**Results for density and band gap of crystals that contain cadmium**

This table contains 15 crystals that contain cadmium. Their density and band gap were computed in the unnamed plane-wave code with PBE.

| crystal | density (g/cm³) | band gap (eV) |
|---|---|---|
| GaCd4Ni5 (P4/m) | 9.17 | 0.0 |
| Li2MgCdAg4 (R-3m) | 6.82 | 0.0 |
| CdO (P6_3mc) | 6.30 | 0.0 |
| ZnCd2SnO4 (P4mm) | 6.28 | 0.0 |
| YCd4PO4 (P4/mmm) | 6.21 | 0.0 |
| Zn3CdHgPbSe6 (Cm) | 6.08 | 1.0 |
| MgZn3Cd2Hg2Se8 (Cm) | 5.65 | 0.4 |
| Cd4Te3Se (P-43m) | 5.48 | 0.5 |
| Zn5CdTe6 (P3m1) | 5.45 | 0.8 |
| MgCdSn2PbS5 (Fmm2) | 5.23 | 0.0 |
| MnCdTe2 (I-42d) | 5.17 | 0.4 |
| Cd4SeS3 (Pmm2) | 4.82 | 0.8 |
| ZnCd3SeS3 (Pmm2) | 4.73 | 1.0 |
| Cd3Sn3Se5S (P3m1) | 4.71 | 0.6 |
| K2Cd2I3Cl3 (P-4m2) | 3.38 | 1.1 |

Where the band gap is larger, the density is mostly lower. An exception is found in Zn3CdHgPbSe6 and MnCdTe2: the band gap of Zn3CdHgPbSe6 is larger (1.0 eV against 0.4 eV), yet its density is higher (6.08 g/cm³ against 5.17 g/cm³). Among the crystals, 4 contain sulfur. Their mean density is 4.87 g/cm³, against 6.00 g/cm³ for the remainder. The highest density in the table is found for GaCd4Ni5 (9.17 g/cm³), the lowest for K2Cd2I3Cl3 (3.38 g/cm³).